### Calculated band gap and ionisation energy of films that contain titanium

This table covers 10 films that contain titanium. Their band gap and ionisation energy were calculated with PBE using VASP. The geometries used here come from an earlier relaxation with PBEsol.

| crystal | crystal structure | film | band gap (eV) | ionisation energy (eV) |
|---|---|---|---|---|
| Sr2TiO4(001) | I4/mmm | 18.8 Å | 2.02 | 4.0 |
| ZrTiO4(100) | Pmn2_1 | 5.8 Å | 4.10 | 7.5 |
| TiSnSe4(110) | Imma | 10.4 Å | 0.49 | 5.7 |
| Cs2TiCl6(111) | Fm-3m | 17.6 Å | 2.31 | 6.6 |
| TiO2(001) | Pnma | 9.0 Å | 2.62 | 6.6 |
| HfTiO4(010) | P2_12_12 | 5.1 Å | 2.99 | 6.7 |
| TiSiGeC(11-20) | P3m1 | 3.6 Å | 0.25 | 3.5 |
| Hf2Ti2SO7(100) | – | 8 Å, S at the surface | 2.85 | 7.3 |
| TiGeO4(010) | Cmmm | 9.6 Å | 0.77 | 7.4 |
| TiInF4(110) | P-43m | 7.2 Å | 0.17 | 3.1 |

- In most cases, a crystal whose ionisation energy is higher also has a larger band gap.
- TiGeO4(010) runs against this tendency: its ionisation energy of 7.4 eV is higher than that of TiO2(001) (6.6 eV), yet its band gap, 0.77 eV, is smaller than the 2.62 eV of TiO2(001).
- In this set the band gap is largest for ZrTiO4(100) (4.10 eV) and smallest for TiInF4(110) (0.17 eV).
- Similar ionisation energy does not imply similar band gap: ZrTiO4(100) (7.5 eV, 4.10 eV) and TiGeO4(010) (7.4 eV, 0.77 eV) show this.